### Table of maximum atomic spin moment and maximum gap near the Fermi level for sodium-doped crystals

The table lists the maximum atomic spin moment and maximum gap near the Fermi level of 8 sodium-doped crystals. All values were calculated with HSE06 in VASP 6.6.1. The atomic positions and cells had already been relaxed with r2SCAN.

```
crystal,crystal structure,defect,max. spin moment of an atom (μB),max. gap near the Fermi level (eV)
InN,wurtzite,"Na-doped, cell of 48 atoms",0.39,0.271
GaN,wurtzite,"Na-doped, cell of 36 atoms",0.34,1.930
BiFeO3,R3c,"Na-doped, cell of 40 atoms",4.12,1.864
SiO2,P4_2/mnm,"Na-doped, cell of 48 atoms",0.33,6.237
HfO2,P2_1/c,"Na-doped, cell of 24 atoms",0.71,3.557
AlN,wurtzite,"Na-doped, cell of 48 atoms",0.47,3.704
ZrO2,P4_2/nmc,"Na-doped, cell of 24 atoms",0.34,4.053
SrF2,fluorite,"Na-doped, cell of 24 atoms",0.11,8.285
```

There is a trend. A larger maximum atomic spin moment tends to go with a smaller maximum gap near the Fermi level. Not every pair follows the trend. Take Na-doped HfO2 and Na-doped InN, with a maximum atomic spin moment of 0.71 μB and 0.39 μB. The maximum gap near the Fermi level values are 3.557 eV and 0.271 eV. So the maximum gap near the Fermi level of Na-doped HfO2 is larger, against the trend. Na-doped BiFeO3 has the largest maximum atomic spin moment in the table, 4.12 μB. The smallest maximum atomic spin moment belongs to Na-doped SrF2, with 0.11 μB.